For each of 11 films with (110) faces, surface energy and mean nearest-neighbour distance are given. These were obtained with EAM, run in LAMMPS.

| crystal | crystal structure | film | surface energy (J/m²) | mean nearest-neighbour distance (Å) |
|---|---|---|---|---|
| TaWMo2(110) | Heusler | 9.0 Å | 2.292 | 2.72 |
| Ta(110) | bcc | 18.8 Å | 1.966 | 2.82 |
| FeCo2Ni3(110) | P4mm | 5.2 Å | 1.892 | 2.48 |
| CoNiCu(110) | I4mm | 7.1 Å | 1.815 | 2.48 |
| Fe3Ni2(110) | C2/m | 7.5 Å | 1.785 | 2.40 |
| CoNi2Cu2(110) | I4/mmm | 5.3 Å | 1.760 | 2.49 |
| Pt(110) | fcc | 9.7 Å | 1.755 | 2.62 |
| Co2NiPd(110) | Pmmm | 4.2 Å | 1.729 | 2.50 |
| Cu(110) | fcc | 10.1 Å | 1.412 | 2.52 |
| CoAg(110) | P4/nmm | 3.9 Å | 1.366 | 2.50 |
| Al2CuAg(110) | P4mm | 7.9 Å | 1.132 | 2.70 |

The surface energy and the mean nearest-neighbour distance appear unrelated here. The largest mean nearest-neighbour distance is found for Ta(110) (2.82 Å), the smallest for Fe3Ni2(110) (2.40 Å).